Sheets that contain tellurium: electron affinity and ionisation energy

The table below lists the electron affinity and ionisation energy of 7 sheets that contain tellurium, calculated with PBE in CP2K. Structural relaxation was carried out separately, with rev-vdW-DF2, prior to these calculations.

| crystal | form | electron affinity (eV) | ionisation energy (eV) |
|---|---|---|---|
| WTe2 | 4 layers | 2.9 | 3.91 |
| PbSb2Te4 | parallel, Te over a deeper Te | 3.6 | 3.93 |
| WMoTe4 | 2 layers | 3.7 | 4.64 |
| SnSb2Te4 | 2 layers | 4.3 | 4.67 |
| MoTe2 | single layer | 3.6 | 4.75 |
| WTeSe | 2 layers | 4.0 | 5.11 |
| CdMoTeO6 | single layer | 4.8 | 8.00 |

The ionisation energy ranges from 3.91 eV for WTe2 to 8.00 eV for CdMoTeO6. There is a general tendency for the electron affinity to be larger in crystals whose ionisation energy is higher, with some departures. An exception is MoTe2: its ionisation energy (4.75 eV) is higher than that of WMoTe4 (4.64 eV), yet its electron affinity (3.6 eV) is smaller than that of WMoTe4 (3.7 eV). For the 3 crystals that contain molybdenum, the ionisation energy averages 5.80 eV. The remaining crystals average 4.41 eV.